# Calculated shear modulus, minimum direct gap and melting point of crystals of three elements

The table below lists the shear modulus, minimum direct gap and melting point of 9 crystals of three elements, calculated with PBEsol in VASP. A machine-learned potential gave a first melting point, which was then corrected to PBEsol.

| crystal | structure | shear modulus (GPa) | minimum direct gap (eV) | melting point (K) |
|---|---|---|---|---|
| PbClF | P4/nmm | 21.3 | 3.362 | 695 |
| AlCuS2 | I-42d | 35.9 | 1.764 | 1302 |
| ZnGeP2 | I-42d | 51.2 | 1.253 | 1032 |
| ZnSiP2 | I-42d | 55.5 | 1.167 | 1347 |
| ZnSiAs2 | I-42d | 44.3 | 1.031 | 1049 |
| CdSiAs2 | I-42d | 32.2 | 0.581 | 890 |
| GaCuTe2 | I-42d | 26.6 | 0.347 | 857 |
| GaAgTe2 | I-42d | 18.1 | 0.269 | 789 |
| ZnGeAs2 | I-42d | 40.0 | 0.147 | 862 |

On the whole, the melting point follows the shear modulus, with a higher shear modulus usually accompanied by a higher melting point. This does not hold for ZnGeP2 and AlCuS2. The shear modulus of ZnGeP2 is higher (51.2 GPa against 35.9 GPa), while its melting point is lower (1032 K against 1302 K). Among these crystals, the highest melting point belongs to ZnSiP2, at 1347 K, and the lowest to PbClF, at 695 K.